### Calculated formation energy and minimum optical phonon frequency for crystals that contain bismuth

The table below gives the formation energy and minimum optical phonon frequency of 6 crystals that contain bismuth, as calculated with r2SCAN in VASP 6.6.1.

```
crystal     structure  formation energy (eV/atom)  min. optical phonon at Γ (cm⁻¹)
TiCoBi   half-Heusler                     −0.2930                              205
BiAs              R3m                     −0.0339                              119
PdBi        NiAs type                     −0.2975                               88
Ca4BiAs          I4mm                     −1.0068                               72
K3Bi            Fm-3m                     −0.4980                               56
Th2BiN2        I4/mmm                     −1.7619                               51
```

A tendency can be seen for the minimum optical phonon frequency to be higher where the formation energy is higher. This does not hold for BiAs and TiCoBi. The formation energy of BiAs is higher (−0.0339 eV/atom against −0.2930 eV/atom), but its minimum optical phonon frequency is lower, at 119 cm⁻¹ against 205 cm⁻¹.

Although their formation energies are nearly the same, −0.2930 eV/atom for TiCoBi and −0.2975 eV/atom for PdBi, the two differ clearly in minimum optical phonon frequency: 205 cm⁻¹ for TiCoBi, 88 cm⁻¹ for PdBi. The formation energy ranges from −1.7619 eV/atom for Th2BiN2 to −0.0339 eV/atom for BiAs.